# Results for crystals of space group P4/nmm that contain antimony: maximum zone-centre phonon frequency without LO shift and lattice parameter a

Below are maximum zone-centre phonon frequency without LO shift and lattice parameter a for 9 crystals of space group P4/nmm that contain antimony. These are calculated values, obtained with PBEsol in Quantum ESPRESSO. The atomic mass column is taken from the formula. It was not calculated.

```
crystal	max. phonon at Γ, no LO shift (cm⁻¹)	mean atomic mass (u)	a (Å)
KPbSb	108	122.7	5.29
KCdSb	144	91.1	4.77
LiAgSb2	228	89.6	4.34
BaZnSbF	243	85.9	4.40
KZnSb	178	75.4	4.57
SrZnSbF	260	73.4	4.26
KMgSb	268	61.7	4.77
CaZnSbF	267	61.6	4.12
LiBeSb	489	45.9	4.02
```

For KPbSb the lattice parameter a is 5.29 Å, the largest value here. For LiBeSb it is 4.02 Å, the smallest value. In most cases, the crystal with the larger lattice parameter a also has the higher mean atomic mass. An exception: KMgSb has a larger lattice parameter a than LiAgSb2 (4.77 Å against 4.34 Å), yet its mean atomic mass of 61.7 u is lower than the 89.6 u of LiAgSb2. The lattice parameter a grows at each step down the group in the series CaZnSbF 4.12 Å, SrZnSbF 4.26 Å, BaZnSbF 4.40 Å. The 4 crystals that contain potassium have a mean lattice parameter a of 4.85 Å. The others have a mean of 4.23 Å.